## Calculated elastic constant C11 and elastic constant C33 for crystals that contain silicon

The table lists the elastic constant C11 and elastic constant C33 of 18 crystals that contain silicon, calculated with PET-MAD-S 1.6 in UPET. The mean atomic mass column is derived from each formula rather than computed.

```
crystal    structure  mean atomic mass (u)  C11 (GPa)  C33 (GPa)
SiO2        P4_2/mnm                 20.03      425.7     723.10
TiSi5N8          I-4                 21.45      325.4     296.18
NbSi3C4          R3m                 28.15      413.6     468.73
GeSiC2        P6_3mc                 31.18      439.2     481.16
Ti2SiN      P6_3/mmc                 34.46      262.8     298.79
Si4PbC5          R3m                 37.96      385.3     347.37
SiSn2C5         P3m1                 40.70      167.2     376.94
Si12Ge3Sn        R3m                 42.10      150.1     165.37
SiGe           I-4m2                 50.36      147.0     122.40
Si4GeSn         P3m1                 50.61      132.9     153.55
TiSiGe2        P-4m2                 55.30       83.6     114.00
HfSiC2           R3m                 57.65      277.7     334.83
TaSi4Ge4C        R3m                 59.58      119.4     184.21
ZrSiSnC         P3m1                 62.51      123.6     297.51
LaZn3Si2      P6/mmm                 65.20      124.3     146.14
Si6GePb3         R3m                 86.27      100.9     119.26
Ru4SiSn3          R3                 98.56      242.1     262.75
SiGe3Pb2        P3m1                110.06       83.8      95.90
```

The elastic constant C33 and the elastic constant C11 mostly rise together across the table. SiSn2C5 and TiSi5N8 run against this tendency: SiSn2C5 has the higher elastic constant C33 (376.94 GPa against 296.18 GPa), yet its elastic constant C11 is lower, 167.2 GPa against 325.4 GPa. TiSi5N8 and ZrSiSnC match closely in elastic constant C33 (296.18 GPa, 297.51 GPa) yet not in elastic constant C11 (325.4 GPa, 123.6 GPa). Averaged over the 8 crystals that contain germanium, the elastic constant C33 is 179.48 GPa, against 355.23 GPa for the rest.